## The shear modulus, minimum optical phonon frequency and formation energy of crystals of space group C2/m

This table gives the shear modulus, minimum optical phonon frequency and formation energy of 8 crystals of space group C2/m. The figures were calculated, using PET-MAD-S 1.6 within UPET. The mean atomic mass is simply read off from the formula of each crystal, not obtained from the calculations.

| crystal | shear modulus (GPa) | min. optical phonon at Γ (cm⁻¹) | mean atomic mass (u) | formation energy (eV/atom) |
|---|---|---|---|---|
| Pb6TeSe2S3 | 22.2 | 30.90 | 135.41 | -0.654 |
| Cd8Se5S3 | 32.2 | 40.35 | 86.89 | -0.687 |
| AlGaSe3 | 33.1 | -50.17 | 66.72 | -0.782 |
| Sn8Te4Se3S | 22.7 | -69.73 | 108.07 | -0.337 |
| SiSn3Se8 | 20.4 | -124.48 | 84.67 | -0.215 |
| Zr5C2N3 | 157.1 | 168.27 | 52.22 | -1.670 |
| Li3Al2Bi2 | 15.8 | 14.58 | 70.39 | -0.242 |
| Sc3AlIn2N6 | 134.9 | 119.17 | 39.63 | -1.276 |

The shear modulus ranges from 15.8 GPa for Li3Al2Bi2 up to 157.1 GPa for Zr5C2N3. The shear modulus and the formation energy tend to move in opposite directions: a higher shear modulus mostly goes with a lower formation energy.

Compare Sn8Te4Se3S with Pb6TeSe2S3. The shear modulus is 22.7 GPa for Sn8Te4Se3S and 22.2 GPa for Pb6TeSe2S3, so Sn8Te4Se3S has the higher shear modulus, but its formation energy is higher: -0.337 eV/atom against -0.654 eV/atom. The 5 crystals that contain selenium have a mean shear modulus of 26.1 GPa, the others a mean of 102.6 GPa. Imaginary frequencies are written as negative numbers in this table. Such a frequency indicates that the structure, as set up here, is not stable.